The data set covers 11 crystals that contain germanium. Their product of resistivity and mean free path, Poisson's ratio and Debye temperature are computed values, from r2SCAN calculations run in the unnamed plane-wave code.

```
crystal,resistivity × mean free path (×10⁻¹⁶ Ω m²),Poisson's ratio,elastic Debye temperature (K)
LiAgGe (P6_3/mmc),11.5,0.35,240.96
W2SiGe (P-6m2),19.5,0.27,406.51
SrPdGe3 (I4mm),15.5,0.32,272.91
TiWGe2 (P4mm),11.8,0.27,399.24
RuWGe2 (Heusler),6.4,0.43,228.96
TiMoSi2Ge2 (F222),20.7,0.21,552.76
LiAuGe (P6_3/mmc),11.8,0.37,197.41
WGe2 (I4/mmm),38.5,0.18,476.40
TiTaSi2Ge2 (F222),20.3,0.20,510.96
Ru2SiGe (P4/mmm),16.0,0.33,457.51
TaNbGe (P3m1),15.5,0.40,237.67
```

The values of product of resistivity and mean free path span from 6.4 ×10⁻¹⁶ Ω m² (RuWGe2) up to 38.5 ×10⁻¹⁶ Ω m² (WGe2). Sorting the table by Debye temperature shows that the product of resistivity and mean free path is mostly larger where the Debye temperature is higher, though not in every case. One counter-example is TiWGe2, whose Debye temperature of 399.24 K is higher than the 237.67 K of TaNbGe. Even so, its product of resistivity and mean free path is smaller, at 11.8 ×10⁻¹⁶ Ω m² compared with 15.5 ×10⁻¹⁶ Ω m².